This table contains calculated values of effective electron mass and formation energy for 9 crystals that contain tin. The calculations used r2SCAN and were carried out in VASP 6.6.1.

```
crystal              electron mass (mₑ)  formation energy (eV/atom)
CaCdSn6S8 (P-42m)                  0.52                     -0.4207
CdSi2SnO6 (C2/c)                   1.67                     -2.3294
Ge3Sn3N8 (C2)                      0.14                      0.0496
Si4GeSn2PbO16 (Cm)                 0.35                     -2.1302
CsSnI2Br (P4/mmm)                  0.09                     -1.2776
Ti2SnPb3O9 (P4/mmm)                0.74                     -2.2620
Sn2SeS3 (C2)                       0.35                     -0.4111
SnO2 (P3_221)                      0.33                     -1.4736
Na2WSnO6 (R-3)                     0.68                     -2.1696
```

- The highest formation energy in the table belongs to Ge3Sn3N8 (0.0496 eV/atom), the lowest to CdSi2SnO6 (-2.3294 eV/atom).
- A higher formation energy is mostly accompanied by a smaller effective electron mass.
- Compare CaCdSn6S8 (formation energy -0.4207 eV/atom, effective electron mass 0.52 mₑ) with SnO2 (formation energy -1.4736 eV/atom, effective electron mass 0.33 mₑ). Here the crystal with the higher formation energy has the larger effective electron mass.
- Averaged over the 5 crystals that contain oxygen, the formation energy is -2.0730 eV/atom. Averaged over the rest, it is -0.5150 eV/atom.